**Maximum atomic spin moment and maximum gap near the Fermi level for a set of point defects in crystals that contain oxygen**

The table below gives the maximum atomic spin moment and maximum gap near the Fermi level of 9 point defects in crystals that contain oxygen, calculated with r2SCAN in VASP. The structures were not relaxed in these calculations but had been relaxed with PBEsol before.

| crystal | crystal structure | defect | max. spin moment of an atom (μB) | max. gap near the Fermi level (eV) |
|---|---|---|---|---|
| ZnBe3O4 | I-42m | Be vacancy (site 2 of 2), +0.5% biaxial strain in the (001) plane, cell of 39 atoms | 0.3 | 4.9 |
| Al3GaO6 | R3 | Cd-doped, cell of 40 atoms | 0.1 | 4.8 |
| SrAl4O7 | C2/c | Al vacancy (site 2 of 2), cell of 23 atoms | 0.7 | 3.4 |
| HfSnO4 | Cmmm | Sn vacancy, cell of 23 atoms | 0.7 | 2.5 |
| ZrTiPb2O6 | Amm2 | 16.7% N | 0.6 | 1.7 |
| NaCoO2 | R-3m | Na vacancy, cell of 27 atoms | 0.1 | 1.4 |
| CoAgO2 | R-3m | Ag vacancy, cell of 27 atoms | 0.1 | 1.0 |
| Zr3HfO8 | P-4m2 | 12.5% N | 0.6 | 0.9 |
| HfTiO4 | Pmc2_1 | 12.5% N | 0.6 | 0.9 |

Taking separately the 3 crystals that contain hafnium, I find a mean maximum gap near the Fermi level of 1.4 eV, compared with 2.9 eV for the other crystals. As far as this table shows, the maximum atomic spin moment gives no clear indication of the maximum gap near the Fermi level.